Below, the table shows the mean nearest-neighbour distance and band gap of 14 crystals that contain titanium, as we calculate them with PBEsol+U in VASP 6.6.1. The formula of each crystal fixes its mean atomic mass, so this column is not a result of the calculations.

```
crystal	structure	mean nearest-neighbour distance (Å)	band gap (eV)	mean atomic mass (u)
HfTiPb2O6	I4mm	2.0788	2.35	73.68
TiSnPb2O6	P4/mmm	2.1446	2.35	67.70
Ti2Pb2O5	P4/mmm	2.1433	0.00	65.57
Ba2HfTiO6	Fm-3m	2.1886	2.70	59.70
TiZnSb2S6	R3	2.4074	0.69	54.91
Ba2TiSnO6	Fm-3m	2.1821	2.82	53.72
TiWO4	I-4m2	1.9614	0.00	49.28
Sr2TiSnO6	P4/mmm	2.1412	2.40	43.78
SrTiO3	I4/mcm	2.1013	2.30	36.70
Ca2TiSnO6	P4/mmm	2.1131	2.37	34.27
TiGeO4	Cmmm	1.9270	1.48	30.75
Ti3GeO8	P2/m	1.9432	1.93	28.69
TiO2	Fd-3m	1.8394	3.62	26.62
TiO2	P4_2/mnm	1.9686	2.29	26.62
```

The mean atomic mass and the mean nearest-neighbour distance mostly rise together: a higher mean atomic mass usually comes with a larger mean nearest-neighbour distance. Compared with Ba2TiSnO6, HfTiPb2O6 goes against the trend. It has a higher mean atomic mass, 73.68 u instead of 53.72 u, and still its mean nearest-neighbour distance of 2.0788 Å is smaller than the 2.1821 Å of Ba2TiSnO6. TiSnPb2O6 and TiZnSb2S6 also break the trend. The mean atomic mass of TiSnPb2O6 is higher (67.70 u versus 54.91 u), yet TiSnPb2O6 has a smaller mean nearest-neighbour distance, 2.1446 Å against 2.4074 Å. At 2.4074 Å, the mean nearest-neighbour distance of TiZnSb2S6 is the largest mean nearest-neighbour distance in the table. The smallest mean nearest-neighbour distance belongs to TiO2 (Fd-3m), with 1.8394 Å.